**Formation energy and mean nearest-neighbour distance in a set of crystals of space group R-3m**

Calculations with PW91 in GPAW 26.7.0 provide the formation energy and mean nearest-neighbour distance of 13 crystals of space group R-3m, which are given in the table below.

```
crystal  formation energy (eV/atom)  mean nearest-neighbour distance (Å)
TiZn                         −0.043                                 2.80
ZnPbS2                       −0.491                                 2.70
ScInN2                       −0.793                                 2.28
CoPtO2                       −0.876                                 1.94
ScGaN2                       −0.964                                 2.19
MgPtO2                       −1.478                                 1.96
ScAlN2                       −1.529                                 2.13
BaMgS2                       −1.681                                 2.84
SrMgS2                       −1.781                                 2.77
CaMgS2                       −1.828                                 2.70
SrPbF4                       −3.173                                 2.54
BaSrF4                       −3.918                                 2.57
SrCaF4                       −3.947                                 2.41
```

For this set, the formation energy and the mean nearest-neighbour distance appear to be unrelated. Consider the series CaMgS2 −1.828 eV/atom, SrMgS2 −1.781 eV/atom, BaMgS2 −1.681 eV/atom. Only one element differs from step to step, each time the next one down its group, and the formation energy becomes larger at each step.